For 11 crystals that contain phosphorus, I ran GFN1-xTB calculations in tblite and collected the mean nearest-neighbour distance, Young's modulus and effective hole mass in the table below.

| crystal | mean nearest-neighbour distance (Å) | Young's modulus (GPa) | hole mass (mₑ) |
|---|---|---|---|
| B6AsP2N3 (P31m) | 1.713 | 378 | 0.34 |
| B4P3N (Pmm2) | 1.795 | 358 | 0.31 |
| B6PN5 (P31m) | 1.616 | 650 | 0.88 |
| B3AsP2 (Pmm2) | 1.991 | 312 | 0.22 |
| B2PN (Ima2) | 1.709 | 415 | 0.38 |
| B6As2PN3 (P31m) | 1.724 | 345 | 0.31 |
| BP (P6_3/mmc) | 1.863 | 100 | 0.51 |
| B4AsP3 (Cm) | 1.987 | 316 | 0.28 |
| GaB4P2N3 (R3m) | 1.681 | 284 | 0.39 |
| B3AsP2 (Cmc2_1) | 1.987 | 316 | 0.28 |
| B8P7N (P3m1) | 1.861 | 346 | 0.33 |

Of all entries, B6PN5 has the largest effective hole mass (0.88 mₑ), while the effective hole mass of B3AsP2 (Pmm2) is smallest (0.22 mₑ). There is a tendency for the effective hole mass to be smaller where the mean nearest-neighbour distance is larger. An exception to this is BP compared with B6AsP2N3. Its mean nearest-neighbour distance is larger (1.863 Å against 1.713 Å), and still its effective hole mass (0.51 mₑ) is larger than that of B6AsP2N3 (0.34 mₑ). Of these crystals, 5 contain arsenic. Their mean effective hole mass is 0.29 mₑ, while the others have a mean of 0.47 mₑ.